Films that contain arsenic, with calculated mean nearest-neighbour distance and surface energy

Listed here are 10 films that contain arsenic together with their mean nearest-neighbour distance and surface energy. The values were computed with PBEsol in GPAW 26.7.0.

| crystal | crystal structure | film | mean nearest-neighbour distance (Å) | surface energy (J/m²) |
|---|---|---|---|---|
| CaYAsS(110) | P4/mmm | 8.5 Å | 2.811 | 0.7 |
| BaAg2As2(100) | I4/mmm | 4.5 Å | 2.738 | 0.7 |
| Ta3As2P(010) | Imm2 | 15.2 Å | 2.528 | 2.8 |
| Ga2SbAs(11-20) | R3m | 8.3 Å | 2.502 | 0.6 |
| AlGa2As3(11-20) | P3m1 | 6.0 Å | 2.454 | 0.8 |
| RuAs(001) | Pnma | 12.7 Å | 2.446 | 1.7 |
| Ca3AsN(001) | Pnma | 6.6 Å | 2.409 | 0.8 |
| IrAs2(010) | P2_1/c | 6.1 Å | 2.405 | 1.5 |
| LiBeAs(100) | P4/nmm | 7.5 Å | 2.347 | 0.7 |
| Al3AsP2(11-20) | P3m1 | 3.9 Å | 2.320 | 0.8 |

The values of the surface energy and of the mean nearest-neighbour distance appear unrelated in this table. Of all entries, Ta3As2P(010) has the highest surface energy (2.8 J/m²) and Ga2SbAs(11-20) the lowest (0.6 J/m²).